**Gallium vacancies and their computed density of states near the Fermi level and defect formation energy**

Here we have 8 gallium vacancies. Their density of states near the Fermi level and defect formation energy were computed with PBE, using GPAW.

```
crystal   crystal structure                                      defect  DOS within 0.4 eV of the Fermi level (states/eV per atom)  defect formation energy (eV)
GaMo3                 Pm-3n                Ga vacancy, cell of 31 atoms                                                        0.5                           3.4
Nb2GaC             P6_3/mmc                Ga vacancy, cell of 31 atoms                                                        0.5                           2.7
GaInSbAs                R3m                Ga vacancy, cell of 27 atoms                                                        0.3                           2.0
YGa2                 P6/mmm                Ga vacancy, cell of 23 atoms                                                        0.6                           1.5
GaAs              NiAs type                Ga vacancy, cell of 35 atoms                                                        0.5                           1.3
Zr2Ga                I4/mcm                Ga vacancy, cell of 23 atoms                                                        1.0                           1.1
Y2Ga8Co              P4/mmm  Ga vacancy (site 3 of 3), cell of 32 atoms                                                        0.4                           1.1
MnGa4                 Im-3m                Ga vacancy, cell of 29 atoms                                                        0.3                           1.0
```

Sorting the table by defect formation energy does not bring the density of states near the Fermi level into any clear order.

We treat neutral defects only, with energies given for exchange of atoms with the pure elements.